Hafnium-doped crystals, with calculated maximum gap near the Fermi level, change in volume per atom and distance to the site's neighbours

For 13 hafnium-doped crystals we calculated the maximum gap near the Fermi level, change in volume per atom and distance to the site's neighbours with PBEsol, using the unnamed code, and collected the results in the table below.

| crystal | crystal structure | defect | max. gap near the Fermi level (eV) | change in volume (%) | mean distance to neighbours (Å) |
|---|---|---|---|---|---|
| SrAgBiSe3 | P2_1/m | Hf-doped, cell of 24 atoms | 1.137 | −3.029 | 2.7175 |
| YCuO2 | R-3m | Hf-doped, cell of 28 atoms | 2.485 | −1.877 | 2.1070 |
| LiZrAlPd | F-43m | Hf-doped, cell of 32 atoms | 0.866 | −0.202 | 2.7172 |
| BaZrO3 | cubic perovskite | Hf-doped, cell of 40 atoms | 3.205 | −0.201 | 2.0819 |
| ZrO2 | I4_1/amd | Hf-doped, cell of 54 atoms | 3.915 | −0.103 | 2.0811 |
| Si3GeSn2N8 | Pm | Hf-doped, cell of 28 atoms | 2.062 | 0.486 | 1.9957 |
| Zr3TiO8 | P-43m | Hf-doped, cell of 48 atoms | 3.479 | 0.697 | 1.9912 |
| YAl4N5 | C2/m | Hf-doped, cell of 60 atoms | 1.662 | 0.967 | 2.1732 |
| ZnWO4 | P2/c | Hf-doped, cell of 24 atoms | 3.005 | 1.011 | 2.0855 |
| TiO2 | I4/m | Hf-doped, cell of 36 atoms | 1.695 | 1.908 | 1.9811 |
| WO3 | P4/nmm | Hf-doped, cell of 32 atoms | 1.145 | 2.463 | 2.0204 |
| YVO4 | I4_1/a | Hf-doped, cell of 24 atoms | 2.608 | 2.674 | 1.9631 |
| LaVO4 | P2_1/c | Hf-doped, cell of 24 atoms | 3.099 | 3.411 | 1.9673 |

- Across the table, a larger change in volume per atom tends to go with a smaller distance to the site's neighbours.
- Hf-doped YAl4N5 and Hf-doped BaZrO3 are an example where the tendency fails: the change in volume per atom of Hf-doped YAl4N5 is larger (0.967 % against −0.201 %), and still its distance to the site's neighbours, 2.1732 Å, is larger than the 2.0819 Å found for Hf-doped BaZrO3.
- The largest change in volume per atom here is that of Hf-doped LaVO4, 3.411 %, and the smallest is that of Hf-doped SrAgBiSe3, −3.029 %.
- Hf-doped LiZrAlPd (−0.202 %) and Hf-doped BaZrO3 (−0.201 %) are close in change in volume per atom, but their distances to the site's neighbours differ clearly, at 2.7172 Å and 2.0819 Å.